## Change in volume per atom and distance to the site's neighbours of point defects in crystals that contain bismuth

Below, the table shows the change in volume per atom and distance to the site's neighbours of 11 point defects in crystals that contain bismuth, as we calculate them with PET-MAD-S 1.6+D3(BJ) in UPET.

```
crystal	crystal structure	defect	change in volume (%)	mean distance to neighbours (Å)
Li2NbBiO6	R-3	Ti-doped, cell of 40 atoms	-0.345	1.9555
Bi2Sb2Se3S3	Pm	8.33% P	-0.499	2.6556
Sc2Ni2BiSb	R3m	Cu-doped, cell of 24 atoms	0.914	2.6768
Bi3SbTe6	R3m	5.56% As	-1.992	2.8119
BiSbTe2Se	R3m	7.69% As	-0.221	2.9597
AgBiP2Se6	R-3	Te-doped, cell of 40 atoms	0.979	2.4383
GaInBiAs	R3m	Zn-doped, cell of 28 atoms	-2.039	2.5448
BiSb3Te4Se2	R3m	11.1% Sn	-0.282	3.0041
BiSbTe2S	R3m	25% Pb	-0.233	2.8783
Bi4Se3	R-3m	Cl-doped, cell of 28 atoms	0.333	2.9520
BiSb3Te6	R3m	P-doped, cell of 30 atoms	-2.260	2.6489
```

At 3.0041 Å, the distance to the site's neighbours of BiSb3Te4Se2 with 11.1% Sn is the largest distance to the site's neighbours in the table. The smallest distance to the site's neighbours belongs to Ti-doped Li2NbBiO6, with 1.9555 Å. Sorting the crystals by distance to the site's neighbours does not bring the change in volume per atom into any clear order.